### Computed formation energy, density and mean nearest-neighbour distance in crystals that contain germanium

In this table you will find 7 crystals that contain germanium. I computed their formation energy, density and mean nearest-neighbour distance with PBE, running Quantum ESPRESSO 7.5.

| crystal | formation energy (eV/atom) | density (g/cm³) | mean nearest-neighbour distance (Å) |
|---|---|---|---|
| Hf2GeO6 (C222) | -2.7246 | 4.33 | 1.844 |
| Si8GeC (Imm2) | 0.1842 | 2.79 | 2.264 |
| Si3Ge4Pb (P3m1) | 0.1545 | 4.95 | 2.462 |
| Si2Ge3Pb (C222) | 0.1747 | 5.29 | 2.497 |
| VMo3Si4Ge4 (Imm2) | -0.2746 | 7.18 | 2.623 |
| ZrTiSiGe (Pmmm) | -0.4925 | 5.78 | 2.717 |
| Y2AlGe2Sn (C2/m) | -0.5874 | 5.83 | 2.874 |

Of the crystals in the table, VMo3Si4Ge4 has the highest density (7.18 g/cm³) and Si8GeC the lowest (2.79 g/cm³). If I compare two crystals from the table, the one with the higher density more often than not has the larger mean nearest-neighbour distance. Compare Hf2GeO6 and Si8GeC. The density is 4.33 g/cm³ for Hf2GeO6 and 2.79 g/cm³ for Si8GeC, the mean nearest-neighbour distance 1.844 Å and 2.264 Å. Here the crystal with the higher density has the smaller mean nearest-neighbour distance, contrary to the trend.